Logged here are 14 films with (11-20) faces that contain tellurium with their minimum direct gap and electron affinity, computed at the HSE06 level using VASP 6.6.1. The crystal structures had been relaxed beforehand with PBEsol.

```
crystal,crystal structure,film,minimum direct gap (eV),electron affinity (eV)
MgCdTe2(11-20),R3m,4.6 Å,3.2,3.0
HgTe(11-20),wurtzite,4.6 Å,2.3,3.3
MgZnHgTe3(11-20),P3m1,6.7 Å,2.3,3.4
MgTe(11-20),wurtzite,20.5 Å,3.4,3.1
LiScTe2(11-20),R3m,6.9 Å,2.0,3.8
Pb2TeSe(11-20),R-3m,4.4 Å,1.9,3.2
Mg2Zn2TeSe3(11-20),–,"8 Å, Te at the surface",3.2,3.2
AlCuTe2(11-20),P3m1,8.5 Å,1.8,4.1
Zn2TeSe(11-20),P3m1,4.1 Å,3.7,2.7
PbTe(11-20),–,"11 Å, Pb at the surface",0.2,4.2
HgZnTe2(11-20),R3m,6.7 Å,1.8,3.7
GeSn2Te2S(11-20),P3m1,4.2 Å,1.7,3.5
ZnCd2Te3(11-20),P3m1,4.5 Å,2.9,3.0
Mg3Te2S(11-20),P-3m1,10.0 Å,1.2,3.9
```

Electron affinity and minimum direct gap broadly run against each other here: a larger electron affinity usually comes with a smaller minimum direct gap. It does not hold for MgZnHgTe3(11-20) against Pb2TeSe(11-20): electron affinity 3.4 eV against 3.2 eV, but minimum direct gap 2.3 eV against 1.9 eV, so the minimum direct gap of MgZnHgTe3(11-20) is larger. Another pair that goes against the trend is LiScTe2(11-20) and GeSn2Te2S(11-20). The electron affinity of LiScTe2(11-20) is larger (3.8 eV vs 3.5 eV), but its minimum direct gap of 2.0 eV is larger than the 1.7 eV of GeSn2Te2S(11-20). The 3 crystals that contain selenium have a mean electron affinity of 3.0 eV, against 3.5 eV for the others. Of the crystals listed, PbTe(11-20) has the largest electron affinity, at 4.2 eV, whilst Zn2TeSe(11-20) has the smallest, at 2.7 eV.